### Table of density, volume per atom and formation energy for crystals that contain tin

The table below lists the density, volume per atom and formation energy of 8 crystals that contain tin, calculated with PBE+D3(BJ) in VASP 6.6.1. Unlike the other columns, the mean atomic mass is derived from the formula rather than from the calculations.

| crystal | structure | density (g/cm³) | mean atomic mass (u) | volume per atom (Å³) | formation energy (eV/atom) |
|---|---|---|---|---|---|
| SnSeS | Cc | 4.52 | 77 | 28.2 | -0.35 |
| SnPF | P3m1 | 4.61 | 56 | 20.3 | -0.69 |
| Sn3Se2S4 | C2/m | 5.00 | 71 | 23.7 | -0.47 |
| TiNbSnSe6 | Cm | 6.02 | 81 | 22.5 | -0.73 |
| ZnCd2SnO4 | Pm | 6.51 | 59 | 15.1 | -1.14 |
| CdSnO2 | Amm2 | 6.54 | 66 | 16.7 | -1.14 |
| PtSnSe3S | Pm | 7.40 | 97 | 21.8 | -0.41 |
| PtSn2Te6 | P-3m1 | 7.88 | 133 | 28.1 | -0.23 |

The largest volume per atom belongs to SnSeS (28.2 Å³), the smallest to ZnCd2SnO4 (15.1 Å³). A larger volume per atom tends to go with a higher formation energy, although the relation is not strict. Compared with PtSn2Te6, SnSeS has a larger volume per atom (28.2 Å³ versus 28.1 Å³) but a lower formation energy (-0.35 eV/atom versus -0.23 eV/atom), contrary to the general pattern.